Results for crystals that contain barium: band gaps

Below are calculated values for 8 crystals that contain barium. The table gives the band gaps, computed with revPBE in SIESTA. The crystal structures were relaxed beforehand with another method, LDA. The calculations do not give the mean atomic mass. It is derived from the formula of each crystal.

| crystal | band gap (eV) | mean atomic mass (u) |
|---|---|---|
| Ba2LaRu3O9 (P-3m1) | 0.000 | 57 |
| Ba2LaFe3O9 (P-3m1) | 0.000 | 48 |
| Ba2LaAl3O9 (P-3m1) | 0.000 | 43 |
| Ba2LaTi3O9 (P-3m1) | 0.000 | 47 |
| Ba2ScNbO6 (P4/mmm) | 0.543 | 51 |
| Ba4Sc2TaNbO12 (I4/mmm) | 0.781 | 55 |
| Ba2ScTaO6 (P4/mmm) | 1.095 | 60 |
| Ba3ZrHf2O9 (P4/mmm) | 3.379 | 67 |

The 4 crystals that contain lanthanum have a mean band gap of 0.000 eV. The others have a mean of 1.450 eV. The band gap and the mean atomic mass tend to rise together. A larger band gap usually comes with a higher mean atomic mass. Compare Ba2ScNbO6 with Ba2LaRu3O9. The band gap is 0.543 eV for Ba2ScNbO6 and 0.000 eV for Ba2LaRu3O9. The mean atomic mass is 51 u for Ba2ScNbO6 and 57 u for Ba2LaRu3O9, so it is lower for the crystal with the larger band gap.

Measured band gaps are usually larger than those calculated with revPBE.